**Crystals that contain oxygen compared by maximum atomic spin moment and degree of spin polarisation near the Fermi level**

The table lists the maximum atomic spin moment and degree of spin polarisation near the Fermi level of 8 crystals that contain oxygen, calculated with WC in FLEUR MaX-R8.1. The calculations start from structures that had already been relaxed with PBE. The mean atomic mass needs no calculation, since it follows from each formula.

| crystal | structure | max. spin moment of an atom (μB) | degree of spin polarisation (%) | mean atomic mass (u) |
|---|---|---|---|---|
| NaCeO2 | I4_1/amd | 0.91 | 98.01 | 49 |
| NdO | P6_3/mmc | 3.39 | 97.01 | 80 |
| Sr2ZnReO6 | Fm-3m | 0.54 | 83.46 | 52 |
| Sr2VO4 | I4/mmm | 0.68 | 83.02 | 41 |
| Ba2TaRuO6 | Fm-3m | 0.69 | 81.99 | 65 |
| SrRuO3 | I4/mcm | 1.12 | 28.58 | 47 |
| LaCrPO | P4/nmm | 1.98 | 22.66 | 59 |
| RuPbO3 | cubic perovskite | 0.95 | 4.33 | 71 |

The degree of spin polarisation near the Fermi level ranges from 4.33 % for RuPbO3 to 98.01 % for NaCeO2. Across these crystals, the degree of spin polarisation near the Fermi level varies without a clear dependence on the maximum atomic spin moment. Crystals that contain ruthenium, 3 in number, average 38.30 % in degree of spin polarisation near the Fermi level, compared with 76.83 % for the rest.